For 6 films that contain boron, the density of states near the Fermi level, surface energy and work function given below were computed with VASP 6.6.1 at the PBEsol level.

```
crystal	crystal structure	film	DOS within 0.2 eV of the Fermi level (states/eV per atom)	surface energy (J/m²)	work function (eV)
Mn2AlB2(100)	Cmmm	7.2 Å	0.6	3.6	4.6
LaNiBN(001)	P4/nmm	14.7 Å	0.5	1.0	2.2
TiB(010)	Pnma	7.6 Å	0.6	3.5	3.9
ScBC(11-20)	P6_3/mmc	8.7 Å	0.4	2.5	3.5
VCoB2(100)	I-4m2	5.9 Å	0.8	4.1	4.6
Fe2CoNiB2(110)	Fmm2	5.3 Å	0.8	2.9	4.6
```

Among the crystals considered, VCoB2(100) has the highest surface energy (4.1 J/m²), while LaNiBN(001) has the lowest (1.0 J/m²). With some exceptions, the crystals with a larger work function also show a higher surface energy. This tendency is not without exceptions. Although Fe2CoNiB2(110) has the larger work function (4.6 eV against 3.9 eV for TiB(010)), its surface energy of 2.9 J/m² is lower than that of TiB(010), 3.5 J/m².